# The Debye temperature, formation energy and density of crystals that contain sulfur

The table below lists the Debye temperature, formation energy and density of 8 crystals that contain sulfur, all calculated at the PBE level with VASP.

| crystal | elastic Debye temperature (K) | formation energy (eV/atom) | density (g/cm³) |
|---|---|---|---|
| MgS (rock salt) | 562 | −1.43 | 2.627 |
| BaPbSO6 (F-43m) | 291 | −1.08 | 5.510 |
| AlAgSeS (I2_12_12_1) | 242 | −0.69 | 4.372 |
| Zn3Te2S (I-4m2) | 246 | −0.53 | 5.109 |
| Si2TeS3 (C2) | 256 | −0.46 | 2.924 |
| Cd2Hg2SeS3 (Pmm2) | 178 | −0.38 | 6.060 |
| PdS (wurtzite) | 139 | −0.09 | 5.883 |
| Hg2TeS (R-3m) | 137 | 0.05 | 9.189 |

The extremes of Debye temperature are found in MgS (562 K) and Hg2TeS (137 K). Taken as a whole, the table shows the formation energy decreasing as the Debye temperature increases, albeit not in every case. Compare Si2TeS3 with AlAgSeS: the Debye temperature is higher for Si2TeS3 (256 K, against 242 K), whereas the formation energy is higher (−0.46 eV/atom, against −0.69 eV/atom).